### Results for crystals that contain phosphorus: band gap and density

The table below lists the band gap and density of 13 crystals that contain phosphorus, calculated with HSE06 in VASP.

```
crystal,structure,band gap (eV),density (g/cm³)
MgVPO6,Cm,3.92,3.08
GaP,zinc blende,2.30,4.11
AlGaIn3P5,C222_1,2.00,4.22
ZnGeP2,I-42d,1.96,4.13
Ga4As3P,P-43m,1.65,5.00
Al4GaSb3P2,Imm2,1.29,3.95
Sc2In2P3F3,C2,1.21,3.80
Zn3P2,P4_2/nmc,1.16,4.60
ZnIn2SnP4,Pmm2,1.13,4.59
GaInAsP,Ima2,1.09,4.96
Ga2SbP,Pmc2_1,0.86,4.99
Al2Ga2Sb3P,Cmm2,0.83,4.58
CdPbP2,I-42d,0.18,5.91
```

With 5.91 g/cm³, the density of CdPbP2 is the highest in the table. That of MgVPO6, 3.08 g/cm³, is the lowest. A crystal with a larger band gap usually has a lower density, with some exceptions.

One counterexample is Ga4As3P, whose band gap of 1.65 eV is larger than that of Al2Ga2Sb3P (0.83 eV). Its density of 5.00 g/cm³ is nevertheless higher than the 4.58 g/cm³ found for Al2Ga2Sb3P. Likewise, AlGaIn3P5 has a larger band gap than Sc2In2P3F3 (2.00 eV versus 1.21 eV), while its density is higher, at 4.22 g/cm³ against 3.80 g/cm³.